Elastic constant C44, elastic constant C33, mean nearest-neighbour distance and elastic constant C11 of crystals that contain copper from calculation

In a series of VASP 6.6.1 calculations with PBEsol, the elastic constant C44, elastic constant C33, mean nearest-neighbour distance and elastic constant C11 were determined for 10 crystals that contain copper, and the table summarizes the outcome.

```json
[
  {"crystal": "Al3CuAs2Te2 (P-4m2)", "C44 (GPa)": 40, "C33 (GPa)": 91.39, "mean nearest-neighbour distance (Å)": 2.50, "C11 (GPa)": 114.0},
  {"crystal": "AlCuSe2 (I-42d)", "C44 (GPa)": 40, "C33 (GPa)": 98.49, "mean nearest-neighbour distance (Å)": 2.40, "C11 (GPa)": 97.9},
  {"crystal": "Cu3P (P6_3/mmc)", "C44 (GPa)": 28, "C33 (GPa)": 285.27, "mean nearest-neighbour distance (Å)": 2.30, "C11 (GPa)": 169.1},
  {"crystal": "ZnCdCu2O4 (P4/mmm)", "C44 (GPa)": 49, "C33 (GPa)": 230.87, "mean nearest-neighbour distance (Å)": 2.18, "C11 (GPa)": 223.8},
  {"crystal": "Ti3AlCu2 (P4/mmm)", "C44 (GPa)": 95, "C33 (GPa)": 188.52, "mean nearest-neighbour distance (Å)": 2.68, "C11 (GPa)": 165.8},
  {"crystal": "Li4CuAuSb2 (R3m)", "C44 (GPa)": 24, "C33 (GPa)": 136.91, "mean nearest-neighbour distance (Å)": 2.72, "C11 (GPa)": 116.6},
  {"crystal": "InNi2Cu (I4/mmm)", "C44 (GPa)": 93, "C33 (GPa)": 200.33, "mean nearest-neighbour distance (Å)": 2.58, "C11 (GPa)": 222.5},
  {"crystal": "NiCu2Ru (I4/mmm)", "C44 (GPa)": 114, "C33 (GPa)": 246.82, "mean nearest-neighbour distance (Å)": 2.54, "C11 (GPa)": 258.7},
  {"crystal": "ZnCu2SiS4 (I-4)", "C44 (GPa)": 51, "C33 (GPa)": 121.62, "mean nearest-neighbour distance (Å)": 2.20, "C11 (GPa)": 122.5},
  {"crystal": "AlCoCu (I4mm)", "C44 (GPa)": 132, "C33 (GPa)": 205.89, "mean nearest-neighbour distance (Å)": 2.43, "C11 (GPa)": 238.2}
]
```

The calculated mean nearest-neighbour distance reaches its largest value for Li4CuAuSb2, namely 2.72 Å, and its smallest for ZnCdCu2O4, namely 2.18 Å. Across this table, the mean nearest-neighbour distance and the elastic constant C33 show no clear relation to each other. For ZnCdCu2O4 the mean nearest-neighbour distance is 2.18 Å and for ZnCu2SiS4 it is 2.20 Å, so the two hardly differ, yet the elastic constant C33 amounts to 230.87 GPa in the first case and 121.62 GPa in the second.

Whether every one of these crystals can be made is not something these calculations reveal, and some of them exist only on paper.